The table lists the distance to the site's neighbours and change in volume per atom of 11 point defects in crystals that contain arsenic, calculated with r2SCAN in the unnamed code.

| crystal | crystal structure | defect | mean distance to neighbours (Å) | change in volume (%) |
|---|---|---|---|---|
| In2AsN | R3m | C-doped, −2% biaxial strain in the (0001) plane, cell of 28 atoms | 2.246 | 0.61 |
| Al3Ga4As7 | R3m | Si-doped, cell of 42 atoms | 2.406 | 0.03 |
| In5As4P | I-4 | 25% Te | 2.930 | 8.62 |
| BeCdSn2As4 | I-42m | Li-doped, cell of 40 atoms | 2.432 | 1.27 |
| Ga6Sb2AsP3 | C2 | Cd-doped, cell of 36 atoms | 2.622 | 0.89 |
| AlGa3In2As6 | P3m1 | Hg-doped, cell of 48 atoms | 2.616 | 0.71 |
| Ga2InSbAs2 | Imm2 | 10% Si, −1% biaxial strain in the (001) plane | 2.462 | 0.44 |
| Al5GaAs2P4 | P3m1 | 5% Zn | 2.416 | -0.12 |
| Ag3AsS4 | Pmn2_1 | Br-doped, cell of 32 atoms | 2.805 | 1.03 |
| ZnIn2SnAs4 | I-42m | Te-doped, cell of 32 atoms | 2.840 | 2.44 |
| AlIn5As2P4 | Cm | Pb-doped, cell of 36 atoms | 2.734 | 1.27 |

- Crystals with a larger change in volume per atom tend to have a larger distance to the site's neighbours as well, though not without exception.
- Not every pair follows the tendency. Li-doped BeCdSn2As4 has the larger change in volume per atom (1.27 %, compared with 0.89 % for Cd-doped Ga6Sb2AsP3), yet its distance to the site's neighbours is smaller (2.432 Å, compared with 2.622 Å).
- With 2.930 Å, the distance to the site's neighbours of In5As4P with 25% Te is the largest in the table. The distance to the site's neighbours of C-doped In2AsN, 2.246 Å, is the smallest.